Overview of density of states near the Fermi level, distance to the site's neighbours and change in volume per atom in point defects in crystals that contain oxygen

VASP 6.6.1 calculations at the r2SCAN level provide the density of states near the Fermi level, distance to the site's neighbours and change in volume per atom listed here for 13 point defects in crystals that contain oxygen.

| crystal | crystal structure | defect | DOS within 0.4 eV of the Fermi level (states/eV per atom) | mean distance to neighbours (Å) | change in volume (%) |
|---|---|---|---|---|---|
| Sr3Hf2TaO9 | P4/mmm | N-doped, cell of 30 atoms | 0.11 | 1.99 | 0.2 |
| Ba2FeMoO6 | Fm-3m | W-doped, cell of 40 atoms | 0.19 | 1.94 | 0.3 |
| CrO2 | P4_2/mnm | Ga-doped, cell of 24 atoms | 0.29 | 1.95 | 0.5 |
| IrO2 | Pa-3 | 6.25% F | 0.60 | 2.09 | 1.0 |
| CuBiTeO | P4/nmm | 12.5% N | 0.15 | 2.28 | 1.5 |
| HfWO4 | Cmmm | In-doped, cell of 24 atoms | 0.46 | 2.18 | 1.5 |
| SrCu2O3 | Cmmm | Au-doped, cell of 36 atoms | 0.29 | 2.04 | 1.5 |
| KLaTa2O6 | Fm-3m | 8.33% F | 0.27 | 2.15 | 1.8 |
| RuO2 | P4_2/mnm | Zr-doped, cell of 24 atoms | 0.59 | 2.08 | 3.1 |
| CaCd3O4 | P4/mmm | 16.7% Sb | 0.11 | 2.38 | 4.8 |
| CdO | rock salt | Br-doped, cell of 32 atoms | 0.04 | 2.63 | 5.5 |
| Mg2ZnHgO4 | Pmmm | 25% Sb, +1% biaxial strain in the (100) plane | 0.11 | 2.40 | 6.0 |
| Ti4O5 | I4/m | 25% Cd | 0.34 | 2.27 | 14.7 |

In most cases, the crystals whose change in volume per atom is larger also have a larger distance to the site's neighbours. Compared with CuBiTeO with 12.5% N, Zr-doped RuO2 has the larger change in volume per atom (3.1 % against 1.5 %), yet its distance to the site's neighbours, at 2.08 Å against 2.28 Å, is smaller. Of all entries, Ti4O5 with 25% Cd has the largest change in volume per atom, at 14.7 %, and N-doped Sr3Hf2TaO9 the smallest, at 0.2 %.